### Maximum zone-centre phonon frequency without LO shift and density for crystals that contain tin

The table below gives calculated maximum zone-centre phonon frequency without LO shift and density for 8 crystals that contain tin, obtained with GFN1-xTB as implemented in tblite 0.8.0. The column giving mean atomic mass is obtained from each formula and is not an outcome of the calculations.

| crystal | max. phonon at Γ, no LO shift (cm⁻¹) | density (g/cm³) | mean atomic mass (u) |
|---|---|---|---|
| Si5Sn (I-4m2) | 454.3 | 3.066 | 43.2 |
| Si7Ge3Sn2 (Cm) | 453.7 | 3.752 | 54.3 |
| Si3Sn2 (R-3m) | 379.6 | 4.098 | 64.3 |
| SiGeSn2 (Pm) | 470.6 | 5.046 | 84.5 |
| Ge5Sn (P-62m) | 238.1 | 5.260 | 80.3 |
| GeSn (R-3m) | 268.6 | 5.545 | 95.7 |
| Ge5Sn4Pb (R3m) | 237.6 | 5.928 | 104.5 |
| Ge3Sn4Pb (Pm) | 256.9 | 6.143 | 112.5 |

Crystals with a higher maximum zone-centre phonon frequency without LO shift generally have a lower density, although the pattern is not without exceptions. SiGeSn2 and Si7Ge3Sn2 go against this tendency. The maximum zone-centre phonon frequency without LO shift of SiGeSn2 is higher (470.6 cm⁻¹ compared with 453.7 cm⁻¹), but its density, at 5.046 g/cm³, is higher than the 3.752 g/cm³ of Si7Ge3Sn2. The 4 crystals that contain silicon have a mean maximum zone-centre phonon frequency without LO shift of 439.6 cm⁻¹. For the remaining entries the mean is 250.3 cm⁻¹.